Films that contain copper, calculated density of states near the Fermi level, work function and surface energy

We calculated density of states near the Fermi level, work function and surface energy for 13 films that contain copper with r2SCAN, using GPAW. The table gives the results.

```
crystal        crystal structure    film  DOS within 0.2 eV of the Fermi level (states/eV per atom)  work function (eV)  surface energy (J/m²)
Al3CuRu2(101)             P4/mmm  11.4 Å                                                      0.405                 3.9                   2.59
TiCu2(001)                  Cmcm   6.5 Å                                                      0.798                 4.5                   1.78
Cu2PdSn(010)              P2_1/m   8.8 Å                                                      0.336                 4.7                   1.02
ZrCuSiAs(100)             P4/nmm   7.3 Å                                                      0.427                 4.6                   1.72
Al3Cu(111)            Cu3Au type   9.0 Å                                                      0.352                 4.0                   0.78
TaAlCu2(110)              P4/mmm  10.1 Å                                                      0.552                 4.4                   1.96
CuAgSn(001)               I4/mmm  18.9 Å                                                      0.301                 4.5                   0.52
NiCu2Ag(100)               I-4m2   5.5 Å                                                      0.636                 4.7                   1.61
SrCu2Sb2(100)             P4/nmm   4.5 Å                                                      0.378                 3.9                   0.59
NiCu6(100)                  C2/m   4.1 Å                                                      0.446                 4.7                   1.74
Ga2Cu(001)                P4/mmm  17.3 Å                                                      0.364                 4.8                   1.13
AlCu3(100)                  Pmmn   6.3 Å                                                      0.401                 4.8                   1.48
Cu3Ag(111)            Cu3Au type   8.6 Å                                                      0.252                 4.7                   1.25
```

TiCu2(001) has the highest density of states near the Fermi level in the table, 0.798 states/eV per atom. The lowest density of states near the Fermi level, 0.252 states/eV per atom, belongs to Cu3Ag(111). In most cases, the density of states near the Fermi level increases as the surface energy does. Against this tendency, Al3CuRu2(101) has a higher surface energy than NiCu2Ag(100) (2.59 J/m² against 1.61 J/m²) and still a lower density of states near the Fermi level (0.405 states/eV per atom against 0.636 states/eV per atom).